## Crystals of four elements: calculated entropy at 298 K and elastic constant C13

This table collects calculated entropy at 298 K and elastic constant C13 for 6 crystals of four elements, obtained with PET-OMAD-S in UPET 0.3.1.

```
crystal,structure,entropy at 298 K (J/(K·mol of atoms)),C13 (GPa)
HfTiCN,P4/mmm,17.1,95
LuYCo6B4,P6/mmm,23.1,161
Al2GaSb2P,P3m1,31.8,32
ZnCu2SiSe4,I-42m,34.9,59
GaIn2SbAs2,I-4m2,39.6,40
ZnCd2Te2Se,P3m1,44.7,31
```

The entropy at 298 K ranges from 17.1 J/(K·mol of atoms) for HfTiCN to 44.7 J/(K·mol of atoms) for ZnCd2Te2Se. Most crystals with a higher entropy at 298 K show a lower elastic constant C13, although the pattern is not strict. Compare LuYCo6B4 and HfTiCN: the entropy at 298 K is 23.1 J/(K·mol of atoms) for LuYCo6B4 and 17.1 J/(K·mol of atoms) for HfTiCN, yet the elastic constant C13 of LuYCo6B4, 161 GPa, is higher than that of HfTiCN, 95 GPa.

Calculations like these do not tell whether every listed crystal can be made. Some have never been made and exist only on paper.